Crystals that contain titanium: density of states near the Fermi level, formation energy and volume per atom

Here you will find 9 crystals that contain titanium, each with its density of states near the Fermi level, formation energy and volume per atom. None of these values are measured. They come from r2SCAN calculations run in the unnamed plane-wave code.

| crystal | structure | DOS within 0.2 eV of the Fermi level (states/eV per atom) | formation energy (eV/atom) | volume per atom (Å³) |
|---|---|---|---|---|
| Ti6Si2Ge | P-62m | 0.57 | -0.6954 | 15.9 |
| TiMo7 | P4/mmm | 0.49 | -0.0926 | 15.6 |
| TiCuAg | P3m1 | 0.80 | 0.1421 | 15.4 |
| Ti6AlGaC2 | P4/mmm | 0.56 | -0.7178 | 14.4 |
| HfTiPC | P4/mmm | 0.36 | -0.7977 | 14.3 |
| Ti2CoCu | P2_1/m | 0.99 | -0.0844 | 13.8 |
| Hf2TiCN2 | P-3m1 | 0.33 | -1.6520 | 11.2 |
| TiNbCN | C2/m | 0.35 | -1.2519 | 10.4 |
| Ti3NbN4 | Pmmm | 0.40 | -1.7442 | 9.8 |

The highest formation energy here is that of TiCuAg, 0.1421 eV/atom, and the lowest is that of Ti3NbN4, -1.7442 eV/atom. Across the table, a higher density of states near the Fermi level tends to go with a higher formation energy.

Ti3NbN4 and TiNbCN go against this tendency. Ti3NbN4 has the higher density of states near the Fermi level of the two (0.40 states/eV per atom against 0.35 states/eV per atom), yet its formation energy (-1.7442 eV/atom) is lower than that of TiNbCN (-1.2519 eV/atom). The 3 crystals that contain nitrogen have a mean formation energy of -1.5494 eV/atom. The others have a mean of -0.3743 eV/atom.